# Fermi velocity and density of states near the Fermi level calculated for crystals that contain platinum

For 15 crystals that contain platinum we have calculated the Fermi velocity and density of states near the Fermi level with PBEsol, using FLEUR, and the results are collected in the following table. A word on the structures: they were relaxed with r2SCAN before the calculations reported here. Unlike the other columns, the mean atomic mass is not calculated but follows from the formula alone.

| crystal | structure | mean Fermi velocity (×10⁵ m/s) | DOS within 0.2 eV of the Fermi level (states/eV per atom) | mean atomic mass (u) |
|---|---|---|---|---|
| LiCdPtSn | F-43m | 10.5 | 0.2 | 108 |
| PtSb | rock salt | 11.4 | 0.5 | 158 |
| NbPt2Mo | Pmm2 | 5.0 | 0.5 | 145 |
| Nb2PtRu | P4/mmm | 4.5 | 0.8 | 120 |
| CoPtSi | half-Heusler | 5.6 | 0.5 | 94 |
| CoPdPtW | Pmmm | 2.3 | 1.5 | 136 |
| Pt2WMo | Pmm2 | 3.7 | 0.7 | 167 |
| PtRh | P4/nmm | 3.4 | 1.7 | 149 |
| VPt | Pmma | 3.1 | 1.0 | 123 |
| AlPt3 | Cu3Au type | 3.8 | 0.7 | 153 |
| NiPtRu2 | Pmmm | 2.9 | 1.5 | 114 |
| PtRhSi | half-Heusler | 8.9 | 0.3 | 109 |
| NbCo2Pt | P4/mmm | 3.1 | 0.5 | 101 |
| Pt2SeO | P4/mmm | 7.2 | 0.6 | 121 |
| PdPtSi | half-Heusler | 6.3 | 0.5 | 110 |

- The Fermi velocity spans a range from 2.3 ×10⁵ m/s for CoPdPtW up to 11.4 ×10⁵ m/s for PtSb.
- As a broad tendency, the crystals with the higher Fermi velocity are those with the lower density of states near the Fermi level, but the tendency admits exceptions.
- One departure from the rule is found in Nb2PtRu, whose Fermi velocity of 4.5 ×10⁵ m/s is higher than the 3.1 ×10⁵ m/s of NbCo2Pt, while its density of states near the Fermi level of 0.8 states/eV per atom is higher than the 0.5 states/eV per atom of NbCo2Pt.